## Calculated bulk modulus and elastic constant C11 for crystals with the fluorite structure

What this table holds is the bulk modulus and elastic constant C11 of 7 crystals with the fluorite structure. None of it is measured: every value comes from PBEsol calculations run in Quantum ESPRESSO.

```
crystal  bulk modulus (GPa)  C11 (GPa)
MgF2                  112.7        280
CaH2                   46.5         95
SrF2                   72.9        126
SrI2                   24.9         53
BaF2                   61.1         95
BaH2                   30.6         51
CaF2                   87.0        167
```

If you run down the column, MgF2 has the highest elastic constant C11 at 280 GPa, and BaH2 has the lowest at 51 GPa. The bulk modulus and the elastic constant C11 go the same way on the whole, in that the higher the one, the higher the other, as a rule rather than without fail. The tendency does not hold for every pair. BaH2 has the higher bulk modulus (30.6 GPa against 24.9 GPa for SrI2), yet its elastic constant C11 of 51 GPa is lower than that of SrI2, at 53 GPa. The mean elastic constant C11 is 167 GPa for the 4 crystals that contain fluorine and 66 GPa for all the rest.